**Calculated density of states near the Fermi level and work function for films that contain germanium**

We calculated the density of states near the Fermi level and work function of 10 films that contain germanium. The method was r2SCAN. The program was VASP 6.6.1. The results are collected in the table below. All structures had been relaxed in advance. That relaxation used PBE, a different method.

| crystal | crystal structure | film | DOS within 0.2 eV of the Fermi level (states/eV per atom) | work function (eV) |
|---|---|---|---|---|
| TaGe2(0001) | P6_222 | 13.6 Å | 0.59 | 4.446 |
| MoGe2(101) | I4/mmm | 15.5 Å | 0.45 | 4.927 |
| Pt2Ge(10-10) | P-62m | 17.7 Å | 0.26 | 5.103 |
| Hf3Ge2(100) | P4/mbm | 7.2 Å | 1.01 | 3.940 |
| NbGe2(0001) | P6_222 | 6.8 Å | 1.01 | 4.312 |
| NiGe(010) | Pmmn | 10.1 Å | 0.39 | 4.667 |
| WSiGe(010) | Cmmm | 4.0 Å | 0.95 | 4.554 |
| TiSiGe(100) | Fdd2 | 3.7 Å | 0.55 | 3.997 |
| MnGaGe(100) | P4/nmm | 5.9 Å | 0.42 | 4.549 |
| TiPtSiGe(100) | Pmn2_1 | 5.5 Å | 0.71 | 4.445 |

The work function is largest for Pt2Ge(10-10). Its value is 5.103 eV. The work function is smallest for Hf3Ge2(100). Its value is 3.940 eV. Now compare the density of states near the Fermi level with the work function. Crystals with a higher density of states near the Fermi level mostly have a smaller work function. This is a tendency, not a strict rule. Take WSiGe(010) and TiSiGe(100) as a counterexample. Their density of states near the Fermi level values are 0.95 states/eV per atom and 0.55 states/eV per atom. Their work function values are 4.554 eV and 3.997 eV. So WSiGe(010) has the higher density of states near the Fermi level, but its work function is larger.